### Calculated effective electron mass and minimum direct gap for crystals of four elements

What this table holds is the effective electron mass and minimum direct gap of 11 crystals of four elements. None of it is measured: every value comes from PBEsol calculations run in VASP 6.6.1.

```json
[
  {"crystal": "CsRbGe2Cl6", "structure": "P4/mmm", "electron mass (mₑ)": 0.13, "minimum direct gap (eV)": 0.58},
  {"crystal": "BaHf2PbS6", "structure": "P4/mmm", "electron mass (mₑ)": 0.24, "minimum direct gap (eV)": 0.81},
  {"crystal": "Sc3GaIn4N8", "structure": "P3m1", "electron mass (mₑ)": 0.18, "minimum direct gap (eV)": 0.85},
  {"crystal": "NaLaCo4O8", "structure": "F-43m", "electron mass (mₑ)": 1.18, "minimum direct gap (eV)": 0.99},
  {"crystal": "BaTiPb2O6", "structure": "P4mm", "electron mass (mₑ)": 0.25, "minimum direct gap (eV)": 1.06},
  {"crystal": "SrTa2Bi2O9", "structure": "I4/mmm", "electron mass (mₑ)": 0.41, "minimum direct gap (eV)": 2.57},
  {"crystal": "ZnAl6SiN8", "structure": "Pm", "electron mass (mₑ)": 0.33, "minimum direct gap (eV)": 2.75},
  {"crystal": "La2YAlO6", "structure": "Fm-3m", "electron mass (mₑ)": 0.63, "minimum direct gap (eV)": 2.88},
  {"crystal": "Zr3Hf3N4O6", "structure": "Cm", "electron mass (mₑ)": 0.99, "minimum direct gap (eV)": 2.94},
  {"crystal": "LaLuZr2O7", "structure": "Imma", "electron mass (mₑ)": 0.64, "minimum direct gap (eV)": 3.00},
  {"crystal": "ZrHfGe2O8", "structure": "P422", "electron mass (mₑ)": 1.23, "minimum direct gap (eV)": 3.72}
]
```

Of all the crystals here, the effective electron mass is largest for ZrHfGe2O8 (1.23 mₑ) and smallest for CsRbGe2Cl6 (0.13 mₑ). The minimum direct gap and the effective electron mass go the same way on the whole, in that the larger the one, the larger the other, as a rule rather than without fail. The tendency does not hold for every pair. ZnAl6SiN8 has the larger minimum direct gap (2.75 eV against 0.99 eV for NaLaCo4O8), yet its effective electron mass of 0.33 mₑ is smaller than that of NaLaCo4O8, at 1.18 mₑ. If you split the table, the 7 crystals that contain oxygen come to a mean effective electron mass of 0.76 mₑ, and the rest to 0.22 mₑ.